# Table of densities of states near the Fermi level for crystals that contain lutetium

This entry gives the calculated densities of states near the Fermi level for 6 crystals that contain lutetium, obtained with LDA (VWN) in FLEUR MaX-R8.1. The calculations use crystal structures relaxed beforehand with another method, r2SCAN. The mean atomic mass does not come from the calculations. It follows from the formula.

| crystal | structure | DOS within 0.2 eV of the Fermi level (states/eV per atom) | mean atomic mass (u) |
|---|---|---|---|
| LuCuO3 | cubic perovskite | 0.2 | 57 |
| LuSi | Cmcm | 0.5 | 102 |
| LuYTl6 | P4/mmm | 0.5 | 186 |
| LuAu | CsCl type | 0.5 | 186 |
| LuAl3 | P6_3/mmc | 0.4 | 64 |
| LuYAl6 | P4/mmm | 0.3 | 53 |

Crystals with a higher density of states near the Fermi level tend to have a higher mean atomic mass as well, though not in every case. Compared with LuCuO3, LuYAl6 has a higher density of states near the Fermi level (0.3 states/eV per atom against 0.2 states/eV per atom) and still a mean atomic mass that is lower (53 u against 57 u).